**Calculated Poisson's ratio, heat capacity at 300 K and Grüneisen parameter for crystals of space group P4/mmm that contain lead**

The table below lists the Poisson's ratio, heat capacity at 300 K and Grüneisen parameter of 9 crystals of space group P4/mmm that contain lead, all calculated with PBEsol in Quantum ESPRESSO.

```
crystal  Poisson's ratio  isobaric heat capacity at 300 K (J/(K·mol of atoms))  Grüneisen parameter at 300 K
SnPbTe2            0.242                                                  25.8                         2.397
CaPb               0.277                                                  25.6                         1.878
CaPbTe2            0.265                                                  25.6                         2.283
LaPbS2             0.342                                                  24.9                         1.941
CaPbSe2            0.265                                                  24.9                         1.770
CaPbS2             0.263                                                  24.3                         1.690
Mg4GePb            0.218                                                  24.0                         1.452
CaPbF4             0.329                                                  23.8                         2.097
Mg4SiPb            0.229                                                  23.7                         1.432
```

- The highest heat capacity at 300 K in the table belongs to SnPbTe2, at 25.8 J/(K·mol of atoms), while Mg4SiPb has the lowest, at 23.7 J/(K·mol of atoms).
- There is a general tendency for the heat capacity at 300 K to be higher where the Grüneisen parameter is larger.
- A counterexample is CaPbF4, whose Grüneisen parameter (2.097) is larger than that of CaPbSe2 (1.770) but whose heat capacity at 300 K (23.8 J/(K·mol of atoms)) is lower than the value for CaPbSe2 (24.9 J/(K·mol of atoms)).